This table gives calculated values of the minimum direct gap and electron affinity for 9 films with (010) faces. The calculations used PBE as implemented in GPAW 26.7.0. Structural relaxation was done beforehand with PBEsol, a different method from that of the calculations themselves.

```
crystal            crystal structure                    film  minimum direct gap (eV)  electron affinity (eV)
BaH2(010)                       Pnma                   6.2 Å                    2.579                     1.0
SrF2(010)                       Pnma                   3.8 Å                    6.862                     1.5
CaMgC2N4(010)                   C2/m                   8.6 Å                    3.167                     1.6
YScIn2N4(010)                      –   9 Å, Y at the surface                    1.964                     2.0
Sb4Te5Se(010)                   C2/m                   4.2 Å                    1.170                     3.4
AlIn2Sb2As(010)                 Imm2                  19.9 Å                    0.422                     4.0
AlGa4InAs2P4(010)                 Cm                  11.9 Å                    1.421                     4.3
Hg2SeS(010)                       Cm                   6.4 Å                    1.259                     4.4
V2SO4(010)                         –  12 Å, S at the surface                    1.271                     5.6
```

On the whole, the crystals whose minimum direct gap is larger are those whose electron affinity is smaller. The trend does not hold everywhere. Compared with AlIn2Sb2As(010), V2SO4(010) has a larger minimum direct gap (1.271 eV against 0.422 eV), but its electron affinity is larger (5.6 eV against 4.0 eV). The largest minimum direct gap in the table belongs to SrF2(010) (6.862 eV), the smallest to AlIn2Sb2As(010) (0.422 eV).